The layer spacing, mean nearest-neighbour distance and effective hole mass of sheets that contain selenium as calculated

Below are 10 sheets that contain selenium with their layer spacing, mean nearest-neighbour distance and effective hole mass. All values are calculated, with LDA in SIESTA.

```
crystal,form,layer spacing (Å),mean nearest-neighbour distance (Å),hole mass (mₑ)
Ga2SeS,2 layers,7.723,2.37,2.7
In2SeS,3 layers,8.112,2.58,1.9
In4Te2SeS,2 layers,8.437,2.65,1.5
WSe2,2 layers,6.332,2.54,1.0
MoSe2,3 layers,6.360,2.53,0.9
WMoSe4,4 layers,6.420,2.53,0.9
HfPtSe3S,2 layers,5.716,2.48,0.6
PtSnSe2S2,3 layers,5.368,2.47,0.5
GeSn2Se3S3,2 layers,5.649,2.56,0.5
HfSeS,2 layers,5.832,2.56,0.2
```

No crystal here has an effective hole mass above that of Ga2SeS (2.7 mₑ) or below that of HfSeS (0.2 mₑ). The effective hole mass tends to grow with the layer spacing, with some exceptions. The tendency does not hold for In4Te2SeS and Ga2SeS. The layer spacing of In4Te2SeS is larger (8.437 Å against 7.723 Å), but its effective hole mass (1.5 mₑ) is smaller than that of Ga2SeS (2.7 mₑ).